## Distance to the site's neighbours and change in volume per atom of point defects in crystals that contain silicon

Calculated distance to the site's neighbours and change in volume per atom of 8 point defects in crystals that contain silicon are given below. Method: CHGNet 0.3.0. Program: the chgnet package.

```
crystal     crystal structure                                             defect  mean distance to neighbours (Å)  change in volume (%)
WSi2                   I4/mmm                                             10% Bi                            2.955                  11.1
SiGeN2O                    Cm                                             25% Ga                            1.884                   4.1
TiSi2                    Cmcm  12.5% Ga, +1.5% biaxial strain in the (010) plane                            2.661                   1.3
Si7Ge3                    R3m                         Ga-doped, cell of 30 atoms                            2.501                   0.5
Sr3SiO                   Imma                         Sb-doped, cell of 40 atoms                            3.672                   0.5
Si5Ge                    Imm2                         Al-doped, cell of 30 atoms                            2.484                   0.3
HfTaPd2Si4                 Pm    12.5% Pt, −1% biaxial strain in the (100) plane                            2.671                   0.3
Si7Sn                   P-4m2                          B-doped, cell of 32 atoms                            2.113                  -2.8
```

In this table, distance to the site's neighbours does not follow change in volume per atom in any clear way. Change in volume per atom: maximum 11.1 % (WSi2 with 10% Bi), minimum -2.8 % (B-doped Si7Sn).